Calculated outward shift of the neighbours, gap between filled and empty levels and defect formation energy for oxygen vacancies

Here are 11 oxygen vacancies. For each one the table gives the outward shift of the neighbours, gap between filled and empty levels and defect formation energy. These are calculated values, from PBE runs in VASP.

| crystal | crystal structure | defect | mean outward shift of neighbours (Å) | gap between filled and empty levels (eV) | defect formation energy (eV) |
|---|---|---|---|---|---|
| WMoO6 | P4mm | O vacancy (next to 1 Mo), cell of 31 atoms | 0.496 | 0.000 | 2.9 |
| TiFeO3 | R3c | O vacancy, cell of 39 atoms | 0.007 | 0.000 | 4.5 |
| Ga2O3 | C2/m | O vacancy (site 2 of 3), cell of 29 atoms | −0.029 | 1.767 | 1.4 |
| GeSnO4 | P2_1/c | O vacancy (next to 1 Ge and 2 Sn), cell of 23 atoms | −0.030 | 0.852 | 3.2 |
| Si3GeO8 | C2/m | O vacancy (site 1 of 3), cell of 35 atoms | −0.037 | 3.224 | 4.9 |
| ZnCdO2 | P3m1 | O vacancy (next to 4 Zn), cell of 31 atoms | −0.040 | 0.000 | 3.7 |
| MgZnO2 | Cmmm | O vacancy (site 2 of 2), cell of 31 atoms | −0.074 | 2.089 | 4.5 |
| MgGa4CdO8 | F-43m | O vacancy (next to 1 Cd and 3 Ga), cell of 27 atoms | −0.124 | 0.910 | 3.5 |
| Mg4SiGeO8 | P3m1 | O vacancy (site 3 of 4), cell of 27 atoms | −0.132 | 2.726 | 6.0 |
| SiO2 | P3_121 | O vacancy, cell of 26 atoms | −0.332 | 5.471 | 1.1 |
| In2Si2O7 | C2/m | O vacancy (site 2 of 3), cell of 32 atoms | −0.336 | 2.304 | 5.1 |

Here outward shift of the neighbours and gap between filled and empty levels mostly move in opposite directions. A larger outward shift of the neighbours usually comes with a smaller gap between filled and empty levels. Compare the O vacancy in Ga2O3 and the O vacancy in ZnCdO2. The O vacancy in Ga2O3 has the larger outward shift of the neighbours, −0.029 Å against −0.040 Å. But its gap between filled and empty levels, 1.767 eV, is larger than the 0.000 eV of the O vacancy in ZnCdO2.

Of all the crystals here, the O vacancy in WMoO6 has the largest outward shift of the neighbours: 0.496 Å. At the other end sits the O vacancy in In2Si2O7, with −0.336 Å. 4 crystals in the table contain silicon. Their mean outward shift of the neighbours is −0.209 Å. The rest average 0.029 Å. The defect energies are for neutral defects. Atoms added or removed come from, or go to, the pure elements.